Surface energy and mean nearest-neighbour distance calculated for films that contain silicon

The table lists the surface energy and mean nearest-neighbour distance of 9 films that contain silicon, as calculated with PET-OMAD-S in UPET.

```
crystal          crystal structure    film  surface energy (J/m²)  mean nearest-neighbour distance (Å)
HfSi(11-20)              NiAs type   5.6 Å                  1.829                                 2.63
ZrSi(100)                     Pnma   3.5 Å                  2.393                                 2.54
WMo2Si6(001)                  C222  19.6 Å                  1.825                                 2.52
TiSi2(100)                    Cmcm   5.3 Å                  2.147                                 2.48
PtSi(100)                     Pnma   5.6 Å                  1.625                                 2.37
Si4Ge3SnC2(010)                 Cm   3.6 Å                  0.998                                 1.99
Si3C(11-20)                   P3m1   8.4 Å                  0.785                                 1.99
ZnSiN2(11-20)                  R3m   6.1 Å                  1.227                                 1.75
SiGeO4(010)                     Pc  15.3 Å                  1.692                                 1.65
```

Crystals with a higher surface energy tend to have a larger mean nearest-neighbour distance as well. Against this trend, the mean nearest-neighbour distance of SiGeO4(010) (1.65 Å) is smaller than that of Si4Ge3SnC2(010) (1.99 Å), even though the surface energy of SiGeO4(010) (1.692 J/m²) is higher than that of Si4Ge3SnC2(010) (0.998 J/m²). Among the crystals listed, ZrSi(100) has the highest surface energy, at 2.393 J/m², and Si3C(11-20) the lowest, at 0.785 J/m².